## Calculated ionisation energy and band gap of films that contain phosphorus

The following entries cover 10 films that contain phosphorus. Their ionisation energy and band gap are calculated values, obtained with PBEsol in VASP 6.6.1.

| crystal | crystal structure | film | ionisation energy (eV) | band gap (eV) |
|---|---|---|---|---|
| Al5As4P(100) | I-4 | 8.9 Å | 4.816 | 0.197 |
| Al3P2N(110) | – | 12 Å, N at the surface | 4.831 | 0.549 |
| Ga2InAsP2(010) | Imm2 | 12.0 Å | 5.015 | 0.556 |
| Ga4Sb2AsP(010) | Cm | 10.3 Å | 4.786 | 0.597 |
| GaIn2AsP2(010) | Imm2 | 18.4 Å | 4.965 | 0.771 |
| BaCdPF(100) | P4/nmm | 4.3 Å | 3.757 | 0.945 |
| GaInAsP(010) | Pm | 14.2 Å | 5.033 | 0.946 |
| Al4InAs3P2(11-20) | R3m | 8.0 Å | 5.411 | 1.128 |
| In3AsP2(11-20) | P3m1 | 4.2 Å | 5.290 | 1.648 |
| GaPN2O(010) | Cm | 8.8 Å | 7.159 | 2.808 |

Crystals with a larger band gap tend to have a higher ionisation energy as well, although the relation is not strict. The tendency does not hold for BaCdPF(100) and Al3P2N(110). With a band gap of 0.945 eV, BaCdPF(100) exceeds Al3P2N(110) (0.549 eV), while its ionisation energy of 3.757 eV is lower than the 4.831 eV of Al3P2N(110). In this table the highest ionisation energy belongs to GaPN2O(010) (7.159 eV) and the lowest to BaCdPF(100) (3.757 eV).